**Calculated change in volume per atom, distance to the site's neighbours and substitution energy of calcium-doped crystals**

Below, 11 calcium-doped crystals are compared by their change in volume per atom, distance to the site's neighbours and substitution energy, each calculated with SevenNet-l3i5 as implemented in SevenNet.

| crystal | crystal structure | defect | change in volume (%) | mean distance to neighbours (Å) | substitution energy (eV) |
|---|---|---|---|---|---|
| LiNbO2 | P6_3/mmc | Ca-doped, cell of 32 atoms | 3.1 | 2.252 | -0.698 |
| SrO | rock salt | Ca-doped, cell of 32 atoms | -1.2 | 2.527 | -0.244 |
| BaO | NiAs type | Ca-doped, cell of 36 atoms | -1.7 | 2.597 | -0.121 |
| Co | fcc | Ca-doped, cell of 27 atoms | 3.3 | 2.621 | 1.826 |
| ZnS | wurtzite | Ca-doped, cell of 36 atoms | 2.6 | 2.647 | -1.707 |
| SrZrPI | R3m | Ca-doped, cell of 28 atoms | -0.8 | 2.804 | -0.002 |
| BaNb4O6 | P4/mmm | Ca-doped, cell of 44 atoms | -0.5 | 2.940 | 0.670 |
| InSb | zinc blende | Ca-doped, cell of 32 atoms | 1.0 | 3.003 | -0.702 |
| YSb | zinc blende | Ca-doped, cell of 32 atoms | -2.1 | 3.098 | -0.686 |
| SrGa2 | P6/mmm | Ca-doped, cell of 24 atoms | -1.4 | 3.433 | 0.106 |
| RbZn4As3 | P4/mmm | Ca-doped, cell of 32 atoms | -2.1 | 3.973 | -0.458 |

Of all entries, Ca-doped Co shows the highest substitution energy, 1.826 eV, and Ca-doped ZnS the lowest, -1.707 eV. The distance to the site's neighbours does not follow the substitution energy in any clear way across this set. A close match in substitution energy does not guarantee a similar distance to the site's neighbours. For Ca-doped LiNbO2 and Ca-doped YSb, the substitution energy is -0.698 eV and -0.686 eV, while the distance to the site's neighbours is 2.252 Å and 3.098 Å.

Each defect is treated as neutral, and its energy is for atoms exchanged with the pure elements.